In the following table you will find 15 films that contain vanadium together with their surface energy and mean nearest-neighbour distance. All of these numbers were calculated with PET-OMat-S in UPET 0.3.1.

```json
[
  {"crystal": "TaVC2(10-10)", "crystal structure": "R-3m", "film": "3.5 Å", "surface energy (J/m²)": 2.566, "mean nearest-neighbour distance (Å)": 2.059},
  {"crystal": "TiVSi4(010)", "crystal structure": "Amm2", "film": "6.9 Å", "surface energy (J/m²)": 1.833, "mean nearest-neighbour distance (Å)": 2.463},
  {"crystal": "VNi2(010)", "crystal structure": "Immm", "film": "7.0 Å", "surface energy (J/m²)": 2.808, "mean nearest-neighbour distance (Å)": 2.478},
  {"crystal": "VCoNiSi3(11-20)", "crystal structure": "R3m", "film": "5.7 Å", "surface energy (J/m²)": 1.934, "mean nearest-neighbour distance (Å)": 2.300},
  {"crystal": "V2Ga5(100)", "crystal structure": "P4/mbm", "film": "13.3 Å", "surface energy (J/m²)": 1.454, "mean nearest-neighbour distance (Å)": 2.615},
  {"crystal": "Hf2NbVN4(010)", "crystal structure": "Cm", "film": "6.2 Å", "surface energy (J/m²)": 2.267, "mean nearest-neighbour distance (Å)": 2.036},
  {"crystal": "VN(11-20)", "crystal structure": "wurtzite", "film": "7.4 Å", "surface energy (J/m²)": 1.265, "mean nearest-neighbour distance (Å)": 1.873},
  {"crystal": "YVAl6(100)", "crystal structure": "I4mm", "film": "6.0 Å", "surface energy (J/m²)": 1.266, "mean nearest-neighbour distance (Å)": 2.730},
  {"crystal": "NbVAs4(010)", "crystal structure": "Cm", "film": "6.7 Å", "surface energy (J/m²)": 1.361, "mean nearest-neighbour distance (Å)": 2.535},
  {"crystal": "VSn2(010)", "crystal structure": "Fddd", "film": "9.5 Å", "surface energy (J/m²)": 0.954, "mean nearest-neighbour distance (Å)": 2.707},
  {"crystal": "Nb3V(100)", "crystal structure": "Pmma", "film": "8.0 Å", "surface energy (J/m²)": 2.153, "mean nearest-neighbour distance (Å)": 2.631},
  {"crystal": "VO2(100)", "crystal structure": "rutile", "film": "6.9 Å", "surface energy (J/m²)": 1.038, "mean nearest-neighbour distance (Å)": 1.865},
  {"crystal": "VPt2(001)", "crystal structure": "Immm", "film": "8.4 Å", "surface energy (J/m²)": 2.038, "mean nearest-neighbour distance (Å)": 2.687},
  {"crystal": "VCo3(100)", "crystal structure": "I4/mmm", "film": "6.9 Å", "surface energy (J/m²)": 2.850, "mean nearest-neighbour distance (Å)": 2.432},
  {"crystal": "YVO4(101)", "crystal structure": "I4_1/a", "film": "13.7 Å", "surface energy (J/m²)": 0.867, "mean nearest-neighbour distance (Å)": 1.835}
]
```

The highest surface energy in the table belongs to VCo3(100), at 2.850 J/m², and the lowest to YVO4(101), at 0.867 J/m². There is no clear tendency linking the surface energies and the mean nearest-neighbour distances of these crystals. The surface energy of VN(11-20) (1.265 J/m²) is close to that of YVAl6(100) (1.266 J/m²). Their mean nearest-neighbour distances, however, differ clearly, at 1.873 Å and 2.730 Å.